Using UPET with PET-OMat-S+D3(BJ), we computed the minimum optical phonon frequency, maximum zone-centre phonon frequency without LO shift and longitudinal speed of sound of 10 crystals that contain oxygen, and the table reports the results. The mean atomic mass needs no calculation, since it follows from the chemical formula alone.

| crystal | structure | min. optical phonon at Γ (cm⁻¹) | mean atomic mass (u) | max. phonon at Γ, no LO shift (cm⁻¹) | longitudinal speed of sound (km/s) |
|---|---|---|---|---|---|
| LiMg6InO8 | P4/mmm | 135 | 24.7 | 663.0 | 8.36 |
| Li2TaSbO6 | R3 | 162 | 41.3 | 848.1 | 6.68 |
| ZnO | wurtzite | 96 | 40.7 | 530.0 | 5.90 |
| ZrO2 | P4_2/nmc | 110 | 41.1 | 635.1 | 6.82 |
| GaCuW2O8 | P2 | 112 | 52.4 | 825.8 | 5.65 |
| Mg4ZnO5 | I4/mmm | 131 | 24.3 | 635.2 | 8.63 |
| TaVO4 | R-3m | 79 | 49.3 | 679.0 | 7.07 |
| Ti2TaVO8 | Cm | 96 | 38.0 | 874.4 | 7.16 |
| Ba6GeO8 | Fm-3m | 19 | 68.3 | 428.7 | 4.85 |
| HfTi2VO8 | Cm | 77 | 37.8 | 868.3 | 6.86 |

As a rule, though not without exceptions, the crystals with the higher longitudinal speeds of sound show the lower mean atomic masses. An example that departs from the trend is TaVO4. Its longitudinal speed of sound of 7.07 km/s lies above the 5.90 km/s of ZnO, yet its mean atomic mass is higher: 49.3 u against 40.7 u. Among these crystals, Mg4ZnO5 has the highest longitudinal speed of sound, 8.63 km/s, and Ba6GeO8 the lowest, 4.85 km/s. It should be kept in mind that these calculations do not establish whether every crystal listed can be made. Some exist only on paper.